**Crystals of three elements: calculated formation energy and Poisson's ratio**

The formation energy and Poisson's ratio given here for 18 crystals of three elements were obtained by calculation, with MACE-MPA-0 as the method and MACE as the code.

\begin{tabular}{lrrr}
\hline
crystal & structure & formation energy (eV/atom) & Poisson's ratio \\
\hline
Zn2GeO4 & I-42d & -1.70 & 0.35 \\
ThHfPd6 & P6\_3/mmc & -0.87 & 0.33 \\
AlAuS2 & R-3m & -0.71 & 0.33 \\
AlNiCu2 & P3m1 & -0.11 & 0.33 \\
MnFeCo2 & Imm2 & 0.04 & 0.33 \\
Si2Ge5Sn3 & R3m & 0.07 & 0.32 \\
TaMo2N3 & P-62m & -0.57 & 0.32 \\
Lu3GaO6 & R3 & -3.32 & 0.31 \\
Ge5SnN8 & I-4 & 0.03 & 0.30 \\
TaMoC2 & P4/mmm & -0.25 & 0.29 \\
GaIn4N5 & R-3m & 0.22 & 0.29 \\
GeSn3O8 & P2/m & -1.78 & 0.28 \\
Pt4SbP7 & R3 & -0.58 & 0.28 \\
MoSiC2 & P6\_3mc & 0.13 & 0.27 \\
NbMoAs4 & P2/m & -0.41 & 0.27 \\
TaW2B6 & R-3m & -0.29 & 0.22 \\
Sc3S2N & Immm & -1.83 & 0.21 \\
Si2TeO3 & C2 & -2.02 & 0.19 \\
\hline
\end{tabular}

Looking at the formation energy column, GaIn4N5 stands at the top with 0.22 eV/atom, whereas Lu3GaO6, at -3.32 eV/atom, has the lowest formation energy of the table. Sorting the table by formation energy does not bring the Poisson's ratio into any recognisable order. Averaged over the 4 crystals that contain oxygen, the formation energy is -2.21 eV/atom. For the rest of the table the mean is -0.37 eV/atom.